The table holds calculated band gap and effective electron mass for 16 crystals of three elements. The method was r2SCAN+rVV10, and the program was VASP. Structure relaxation was done earlier, with PBE.

| crystal | structure | band gap (eV) | electron mass (mₑ) |
|---|---|---|---|
| SiGeO4 | P6_3 | 4.632 | 0.533 |
| YCuO2 | P6_3/mmc | 2.906 | 0.752 |
| ZnSnO2 | R3m | 0.531 | 0.449 |
| Zr3HfS8 | P-42m | 1.244 | 0.507 |
| Ca3Se2S | P-6m2 | 2.615 | 0.567 |
| SiSn3S8 | C2 | 1.975 | 0.441 |
| Mg2Zr3O8 | P6_3mc | 4.535 | 1.937 |
| MgCO3 | R-3c | 5.619 | 1.186 |
| YGa2N3 | P-3m1 | 1.590 | 0.311 |
| Mg2Hf3O8 | P6_3mc | 4.963 | 1.524 |
| Zr5SiN8 | F-43m | 1.064 | 0.306 |
| Hf5SiN8 | F-43m | 1.464 | 0.417 |
| Mg2Ge3O8 | P6_3mc | 3.098 | 0.316 |
| SiGeO4 | C222_1 | 4.854 | 0.587 |
| SnCO4 | Cc | 2.193 | 0.572 |
| AlGa4P5 | R3m | 1.853 | 0.350 |

- Sort the crystals by effective electron mass. The band gap then mostly grows as well. So a larger effective electron mass tends to mean a larger band gap.
- The trend fails for Zr3HfS8 and Mg2Ge3O8. Their effective electron mass values are 0.507 mₑ and 0.316 mₑ. Their band gap values are 1.244 eV and 3.098 eV. The band gap of Zr3HfS8 is smaller, although its effective electron mass is larger.
- Of all the crystals, Mg2Zr3O8 has the largest effective electron mass. It is 1.937 mₑ. At the other end stands Zr5SiN8, with 0.306 mₑ.
- The mean effective electron mass is 1.241 mₑ for the 4 crystals that contain magnesium. For the others it is 0.483 mₑ.